Crystals of space group I-4: longitudinal speed of sound and shear modulus

We report the longitudinal speed of sound and shear modulus of 17 crystals of space group I-4, calculated at the PET-OMat-S level with UPET 0.3.1. As with any such calculation, the results leave open whether all of these crystals can be made. Several exist only on paper.

| crystal | longitudinal speed of sound (km/s) | shear modulus (GPa) |
|---|---|---|
| Cd2GePbAs4 | 3.489 | 19 |
| MnCuAgSiTe4 | 3.538 | 17 |
| AlInCu2Te4 | 3.641 | 20 |
| CaMgGaAgSe4 | 3.722 | 11 |
| MgCuAgSiSe4 | 4.154 | 19 |
| ZnInCdCuS4 | 4.626 | 25 |
| LiMnAsO4 | 4.657 | 17 |
| Na2AlGaS4 | 4.728 | 13 |
| Na4VO4 | 5.138 | 16 |
| LiBePS4 | 5.475 | 21 |
| LuYV2O8 | 6.183 | 57 |
| Si9Pb | 6.447 | 51 |
| Al4SeC2S | 7.863 | 66 |
| Si4PbC5 | 8.307 | 144 |
| ZrSi5N8 | 9.218 | 78 |
| Si4SnC5 | 9.654 | 155 |
| Si4GeC5 | 10.665 | 173 |

- The highest longitudinal speed of sound in the table belongs to Si4GeC5 (10.665 km/s), the lowest to Cd2GePbAs4 (3.489 km/s).
- The data show a tendency for longitudinal speed of sound to be higher where shear modulus is higher.
- This does not hold for AlInCu2Te4 and Na2AlGaS4: AlInCu2Te4 has the higher shear modulus (20 GPa against 13 GPa), but its longitudinal speed of sound is lower (3.641 km/s against 4.728 km/s).
- A further exception is Cd2GePbAs4: its shear modulus of 19 GPa is higher than the 16 GPa of Na4VO4, yet its longitudinal speed of sound of 3.489 km/s is lower than that of Na4VO4 (5.138 km/s).
- The 4 crystals that contain carbon have a mean longitudinal speed of sound of 9.122 km/s, the others 5.001 km/s.
- The series Si4GeC5 10.665 km/s, Si4SnC5 9.654 km/s, Si4PbC5 8.307 km/s shows longitudinal speed of sound dropping with every step down the group.